Arsenic-doped crystals: distance to the site's neighbours and substitution energy

In this example, 7 arsenic-doped crystals are compared. Their distance to the site's neighbours and substitution energy were calculated with PBEsol, using the unnamed code.

```
crystal     crystal structure                      defect  mean distance to neighbours (Å)  substitution energy (eV)
SnO2                     Pbcn  As-doped, cell of 24 atoms                           2.2906                      6.12
NbN                 NiAs type  As-doped, cell of 36 atoms                           2.3882                      5.59
UOs2Si2                I4/mmm  As-doped, cell of 40 atoms                           2.4287                      0.79
Si5Ge6Pb                 P3m1  As-doped, cell of 36 atoms                           2.6037                     -0.02
ThLaPt4Si4               Cmmm  As-doped, cell of 30 atoms                           2.7715                      0.14
InP                 rock salt  As-doped, cell of 54 atoms                           2.7945                     -0.04
Au                        fcc  As-doped, cell of 27 atoms                           2.8906                      0.51
```

A larger distance to the site's neighbours mostly goes with a lower substitution energy in this table, but not in every case. An exception to this tendency is formed by As-doped Au and As-doped Si5Ge6Pb. The distance to the site's neighbours of As-doped Au is larger (2.8906 Å against 2.6037 Å), yet its substitution energy (0.51 eV) is higher than that of As-doped Si5Ge6Pb (-0.02 eV).

The substitution energy ranges from -0.04 eV for As-doped InP to 6.12 eV for As-doped SnO2. When the mean substitution energy is taken separately, 0.30 eV is obtained for the 3 crystals that contain silicon and 3.04 eV for the others. Here the defects carry no charge. Atoms are taken from or given to the pure elements when the energies are calculated.